Lattice parameter a, elastic constant C11, density of states near the Fermi level and maximum zone-centre phonon frequency without LO shift across crystals of the CsCl type that contain silver

The table below lists lattice parameter a, elastic constant C11, density of states near the Fermi level and maximum zone-centre phonon frequency without LO shift for 9 crystals of the CsCl type that contain silver. All values are calculated, using PBE in VASP.

```
crystal   a (Å)  C11 (GPa)  DOS within 0.2 eV of the Fermi level (states/eV per atom)  max. phonon at Γ, no LO shift (cm⁻¹)
AgPb     3.6623         56                                                        0.4                                    73
YAg      3.6432         93                                                        0.7                                   117
AgSn     3.5675         58                                                        0.4                                    79
LuAg     3.5621        104                                                        0.6                                   103
InAg     3.5111         47                                                        0.4                                    92
CdAg     3.3920         77                                                        0.3                                   121
MgAg     3.3338         81                                                        0.3                                   195
TiAg     3.2839        123                                                        0.9                                   170
CoAg     3.0678        112                                                        1.3                                   209
```

Crystals with a higher maximum zone-centre phonon frequency without LO shift mostly have a higher elastic constant C11 as well. It's a tendency, not a rule. It doesn't hold for every pair. CdAg has a maximum zone-centre phonon frequency without LO shift of 121 cm⁻¹ and LuAg one of 103 cm⁻¹. Still, the elastic constant C11 of CdAg (77 GPa) is lower than that of LuAg (104 GPa). The elastic constant C11 ranges from 47 GPa for InAg to 123 GPa for TiAg.